**Distance to the site's neighbours and change in volume per atom of point defects in crystals that contain iodine**

Below you find the distance to the site's neighbours and change in volume per atom of 14 point defects in crystals that contain iodine. None of these values were measured. They were calculated with MACE-MPA-0+D3(BJ) in MACE 0.3.16.

\begin{tabular}{lrrrr}
\hline
crystal & crystal structure & defect & mean distance to neighbours (Å) & change in volume (\%) \\
\hline
Sb2SeSI2 & Pmn2\_1 & Si-doped, cell of 24 atoms & 2.3013 & -1.0 \\
ZnCdAsI & R3m & Al-doped, cell of 28 atoms & 2.3552 & 1.1 \\
ZrI2Cl2 & P2/c & S-doped, cell of 30 atoms & 2.4534 & -1.6 \\
AuI & P4\_2/ncm & 6.25\% Te, +3\% biaxial strain in the (001) plane & 2.5632 & -0.2 \\
SbI3Cl8 & P-1 & 11.1\% Se & 2.6463 & 0.1 \\
CdI2 & P6\_3mc & Se-doped, cell of 24 atoms & 2.6971 & -0.6 \\
HgIBr & P-4m2 & 25\% Te & 2.7101 & 2.2 \\
Sr2IN & R-3m & C-doped, cell of 28 atoms & 2.7159 & 1.1 \\
CdHgI4 & P-4m2 & 12.5\% Te & 2.7793 & 1.6 \\
SbSI & Pnma & 12.5\% Te & 2.9508 & -1.0 \\
SbSeI & Pnma & 25\% Te & 2.9636 & -1.5 \\
Cs2SnI5Br & I4mm & Sb-doped, cell of 36 atoms & 2.9713 & 1.0 \\
Rb2IBr & P4/mmm & S-doped, cell of 32 atoms & 3.2530 & 0.4 \\
RbKIBr & P4/mmm & 25\% Ba & 3.3735 & -3.1 \\
\hline
\end{tabular}

Let us start with the change in volume per atom. HgIBr with 25% Te has the largest change in volume per atom in the table, at 2.2 %. RbKIBr with 25% Ba has the smallest, at −3.1 %. We looked for a connection between the distance to the site's neighbours and the change in volume per atom. In this table, none is clearly visible. A similar distance to the site's neighbours does not mean a similar change in volume per atom. SbSeI with 25% Te has 2.9636 Å and Sb-doped Cs2SnI5Br has 2.9713 Å. Yet their change in volume per atom values are −1.5 % and 1.0 %.